Calculated density, minimum direct gap and formation energy of crystals that contain zirconium

Below are 14 crystals that contain zirconium. Their density, minimum direct gap and formation energy were calculated using r2SCAN+rVV10 as implemented in the unnamed code. The mean atomic mass follows from the formula alone and needs no calculation.

```
crystal,density (g/cm³),mean atomic mass (u),minimum direct gap (eV),formation energy (eV/atom)
ZrO2 (P2_1/c),5.84,41,4.205,-3.8079
ZrHfO4 (Pmmn),8.33,56,4.775,-3.8045
ZrO2 (rutile),5.33,41,4.124,-3.7339
Sr2ZrTiO6 (I4/m),5.32,41,3.163,-3.5818
Ba3Zr2O7 (I4/mmm),6.14,59,3.827,-3.5449
ZrSiO4 (I4_1/a),5.18,31,4.842,-3.4280
CaZr2PbO6 (P4/mmm),6.22,53,3.374,-3.0834
ZrZnO3 (R-3),5.88,41,4.490,-2.8257
ZrHf2Pb3O9 (Pmm2),9.43,81,3.034,-2.7876
Zr2SnPbO6 (Pmm2),6.99,60,1.950,-2.7126
ZrTiPb2O6 (I4mm),8.06,65,2.990,-2.6766
SrZrSnPbO6 (F-43m),7.25,60,3.816,-2.6462
Li4ZrCO6 (C2),2.95,19,4.987,-2.3675
ZrTiCo2Bi2 (P-4m2),10.02,112,1.098,-0.3614
```

Li4ZrCO6 has the largest minimum direct gap in the table (4.987 eV), and ZrTiCo2Bi2 the smallest minimum direct gap (1.098 eV). In most cases a crystal with a larger minimum direct gap has a lower mean atomic mass. Compare ZrHfO4 and Sr2ZrTiO6: 4.775 eV against 3.163 eV for the minimum direct gap, but 56 u against 41 u for the mean atomic mass, so the mean atomic mass of ZrHfO4 is higher despite its larger minimum direct gap. Likewise, Ba3Zr2O7 has a larger minimum direct gap than CaZr2PbO6 (3.827 eV and 3.374 eV respectively), although the mean atomic mass of Ba3Zr2O7, 59 u, is higher than that of CaZr2PbO6, 53 u. Averaged over the 3 crystals that contain titanium, the minimum direct gap is 2.417 eV. For the others it is 3.948 eV.